The table below lists the density, formation energy and minimum direct gap of 12 crystals of two elements, as I calculated them with vdW-DF-C09 in SIESTA. The mean atomic mass in the table is not a calculated result. It follows from the formula.

```
crystal               density (g/cm³)  formation energy (eV/atom)  mean atomic mass (u)  minimum direct gap (eV)
GaSe (R3m)                       5.06                     −0.5872                    74                      0.7
HfO2 (fluorite)                 10.90                     −3.7772                    70                      3.7
HfO2 (P2_1/c)                   10.26                     −3.8284                    70                      4.1
RuSi (P2_13)                     8.16                     −0.6474                    65                      0.3
ZrO2 (P2_1/c)                    5.88                     −3.7640                    41                      3.7
K2S (antifluorite)               1.86                     −1.3179                    37                      2.7
TiO2 (Pa-3)                      4.65                     −3.2985                    27                      1.8
Mg2Si (antifluorite)             1.97                     −0.1603                    26                      1.9
SiC (wurtzite)                   3.15                     −0.2523                    20                      3.9
Si3N4 (Fd-3m)                    3.94                     −1.3904                    20                      3.3
Si3N4 (I-43d)                    3.41                     −1.3533                    20                      4.1
NaN3 (C2/m)                      1.96                     −0.4067                    16                      4.3
```

In most pairs of crystals, the one with the higher density also has the higher mean atomic mass. The tendency does not hold for Si3N4 (Fd-3m) and K2S. The density of Si3N4 (Fd-3m) is higher (3.94 g/cm³ against 1.86 g/cm³), but its mean atomic mass (20 u) is lower than that of K2S (37 u). The volume per atom explains the result. For K2S it is 32.8 Å³, for Si3N4 (Fd-3m) only 8.5 Å³, and this outweighs the heavier atoms of K2S, so K2S is the less dense of the two. A mean density of 7.92 g/cm³ is found for the 4 crystals that contain oxygen, against 3.69 g/cm³ for the remaining ones. The density of HfO2 (fluorite), 10.90 g/cm³, is the highest in the table, and that of K2S, 1.86 g/cm³, is the lowest.